For 13 crystals of space group F-43m that contain oxygen, I calculated the density, band gap and lattice parameter a with PBE in the unnamed plane-wave code. The results are in the table below. As a rule, PBE overestimates volumes a little, so the densities it gives are slightly below the measured values. It is worth keeping in mind that not all of these crystals are necessarily possible to make. Calculations like these cannot tell, and some exist only on paper.

```
crystal     density (g/cm³)  band gap (eV)   a (Å)
BaSrHfRuO6             7.33          0.000  8.1622
LaAgPbTeO6             7.64          0.263  8.3843
BeSO4                  1.92          6.093  7.1340
CsLiCrO4               3.05          2.860  8.2280
CsLiWO4                4.12          4.477  8.5517
CsLiMoO4               3.22          4.391  8.5213
BaLiPrTeO6             6.51          0.000  8.0374
BaSrHfNbO6             6.96          0.000  8.2696
AlCo4SiO8              5.02          0.000  8.2155
BaLiLaTeO6             6.40          3.054  8.0705
BaSrZrSnO6             6.09          4.021  8.3367
LaNbAlPbO6             7.56          0.000  7.9038
BaNaSnBiO6             6.58          0.000  8.3843
```

There is no evident connection between the lattice parameter a and the band gap among these crystals. Taking separately the 3 crystals that contain caesium, I find a mean lattice parameter a of 8.4337 Å, compared with 8.0898 Å for the other crystals. BaSrZrSnO6 and BaNaSnBiO6 have nearly the same lattice parameter a (8.3367 Å and 8.3843 Å) but clearly different values of band gap (4.021 eV and 0.000 eV). Down the group, the lattice parameter a becomes larger at each step, as the series CsLiCrO4 8.2280 Å, CsLiMoO4 8.5213 Å, CsLiWO4 8.5517 Å shows.